Mean nearest-neighbour distance and surface energy across films that contain lead

The numbers below are calculated, not measured: mean nearest-neighbour distance and surface energy for 16 films that contain lead, obtained with MACE-MPA-0 in MACE.

```
crystal            crystal structure    film  mean nearest-neighbour distance (Å)  surface energy (J/m²)
Sn2Pb3Se4S(11-20)                R3m   4.2 Å                               2.7648                   0.13
SnPbTe2(010)                    C2/m   4.6 Å                               3.0042                   0.14
SnPb2Se3(100)                 I4/mmm   4.3 Å                               2.8334                   0.15
PbTe(001)                  rock salt  16.1 Å                               3.1683                   0.16
PbSe2(100)                    I4/mcm   9.6 Å                               2.6378                   0.22
LiPbIO(010)                     C2/m   6.1 Å                               2.1540                   0.23
MgPbSeS(11-20)                   R3m   6.0 Å                               2.6214                   0.42
GePb2C(11-20)                    R3m   4.1 Å                               2.3446                   0.47
Ba2PbO4(001)                  I4/mmm  20.1 Å                               2.3243                   0.57
SrZrTiPbO6(100)                  I-4   5.7 Å                               2.0092                   0.63
Mg10CdPb(10-10)                P-62m  14.3 Å                               3.1242                   0.65
SiGePbC(11-20)                  P3m1   7.6 Å                               2.0711                   0.69
ZnPdRuPb(110)                   P4mm   6.8 Å                               2.6475                   0.73
RhPb(10-10)                   P6/mmm  16.4 Å                               2.7696                   0.83
ThPb(11-20)                     R-3m   8.7 Å                               3.3785                   0.85
Si9Pb(11-20)                     R3m   5.9 Å                               2.3709                   1.00
```

The mean nearest-neighbour distance ranges from 2.0092 Å for SrZrTiPbO6(100) up to 3.3785 Å for ThPb(11-20). Mean nearest-neighbour distance and surface energy don't seem to be connected in any obvious way here. PbTe(001) and Mg10CdPb(10-10) have nearly the same mean nearest-neighbour distance (3.1683 Å and 3.1242 Å), but their surface energy differs clearly: 0.16 J/m² against 0.65 J/m².